Band gaps computed for crystals of four elements

For this table I ran GPAW with WC on 7 crystals of four elements and took their band gaps from the output. The atomic positions and cells were taken from a prior PBE relaxation. The mean atomic mass is not something I calculated. It follows directly from the formula.

```
crystal      structure  mean atomic mass (u)  band gap (eV)
KV2SbO8            R-3                    33            2.5
Zn6Al3GaO12         Pm                    33            1.4
BaSrTi2O6        Fm-3m                    42            1.7
K2TaNbO6          P4mm                    45            1.5
GaBSbAs           Pmm2                    69            0.0
Y4GaPd4Bi         P4/m                   106            0.0
GaTlTeSe          Ima2                   120            0.4
```

The 4 crystals that contain oxygen have a mean band gap of 1.8 eV. For the others it is 0.1 eV. As far as I can see, mean atomic mass tends to drop as band gap rises in this set. An exception I noticed is BaSrTi2O6: its band gap of 1.7 eV is above the 1.4 eV of Zn6Al3GaO12, but its mean atomic mass, 42 u, is higher than the 33 u I get for Zn6Al3GaO12.